Below are the calculated volume per atom, maximum zone-centre phonon frequency without LO shift, band gap and minimum optical phonon frequency of 6 crystals of space group C2. The calculations used PBEsol as implemented in VASP 6.6.1.

| crystal | volume per atom (Å³) | max. phonon at Γ, no LO shift (cm⁻¹) | band gap (eV) | min. optical phonon at Γ (cm⁻¹) |
|---|---|---|---|---|
| BiSbTe2Se | 30.496 | 177 | 0.000 | 32.3 |
| AlInHgTe2S2 | 28.605 | 434 | 0.728 | 36.4 |
| AgAsO2 | 16.210 | 741 | 2.272 | 51.2 |
| Ga3In2As5 | 24.745 | 247 | 0.000 | 67.2 |
| Li4YTaO6 | 10.130 | 751 | 3.961 | 96.1 |
| MgZn5O6 | 11.842 | 550 | 0.999 | 112.5 |

Among these crystals, BiSbTe2Se has the largest volume per atom, 30.496 Å³, and Li4YTaO6 has the smallest, 10.130 Å³. In most pairs of crystals, the one with the larger volume per atom has the lower maximum zone-centre phonon frequency without LO shift. A departure from this pattern is seen for AlInHgTe2S2 and Ga3In2As5. Their volumes per atom are 28.605 Å³ and 24.745 Å³, so AlInHgTe2S2 has the larger volume per atom, but the maximum zone-centre phonon frequencies without LO shift are 434 cm⁻¹ and 247 cm⁻¹, so the maximum zone-centre phonon frequency without LO shift of AlInHgTe2S2 is higher. Among the 3 crystals that contain oxygen, the volume per atom averages 12.727 Å³. For the remaining crystals, the average is 27.949 Å³. The band gaps obtained with PBEsol are usually somewhat smaller than the measured ones.